# Calculated values of formation energy and density of states near the Fermi level, crystals of space group R3m

This table collects calculated formation energy and density of states near the Fermi level for 13 crystals of space group R3m. The calculations used PBEsol and were carried out in VASP.

| crystal | formation energy (eV/atom) | DOS within 0.2 eV of the Fermi level (states/eV per atom) |
|---|---|---|
| In3B2Sb3As2 | 0.48 | 0.27 |
| ZrHf2Ti2N5 | −1.94 | 0.34 |
| HfPbO2 | −1.99 | 0.36 |
| NbSnC2 | 0.55 | 0.38 |
| HfVCN | −1.15 | 0.44 |
| AuAsPCl | 0.15 | 0.47 |
| AlBiSbAs | 0.11 | 0.52 |
| ZrTiC | −0.66 | 0.53 |
| InSbTe2S | −0.06 | 0.54 |
| ZnOsAs2 | 0.38 | 0.78 |
| Nb2W2Mo3 | 0.35 | 0.80 |
| AgPd3Sn | 0.02 | 0.90 |
| KVS2 | −1.04 | 1.05 |

Knowing the density of states near the Fermi level of a crystal here says little about its formation energy. At 1.05 states/eV per atom, the density of states near the Fermi level of KVS2 is the highest in the set. The density of states near the Fermi level of In3B2Sb3As2, 0.27 states/eV per atom, is the lowest.